### Calculated work function and mean nearest-neighbour distance of films with (100) faces

Below are 8 films with (100) faces with their work function and mean nearest-neighbour distance. I computed every value in the unnamed code at the PBEsol level.

| crystal | crystal structure | film | work function (eV) | mean nearest-neighbour distance (Å) |
|---|---|---|---|---|
| Mn3Co3Br2F10(100) | – | 10 Å, Br at the surface | 5.31 | 2.0930 |
| Pd4S(100) | P-42_1c | 7.7 Å | 4.92 | 2.2679 |
| FeCo2Ni2(100) | C2/m | 14.2 Å | 4.72 | 2.4109 |
| HfCo2Si2(100) | I4/mmm | 7.4 Å | 4.67 | 2.3149 |
| Ga3Bi2P(100) | Imm2 | 6.4 Å | 4.55 | 2.4841 |
| TiTa2Si2(100) | P4/mbm | 9.9 Å | 4.37 | 2.5073 |
| ThNi2P2(100) | P4/nmm | 10.2 Å | 4.05 | 2.3667 |
| TiSi(100) | – | 11 Å, Ti at the surface | 3.91 | 2.6093 |

As a rule, the work function is smaller where the mean nearest-neighbour distance is larger, though not in every case. Ga3Bi2P(100) has a larger mean nearest-neighbour distance than ThNi2P2(100) (2.4841 Å against 2.3667 Å), yet its work function is larger (4.55 eV against 4.05 eV). I find the largest mean nearest-neighbour distance for TiSi(100) (2.6093 Å) and the smallest mean nearest-neighbour distance for Mn3Co3Br2F10(100) (2.0930 Å).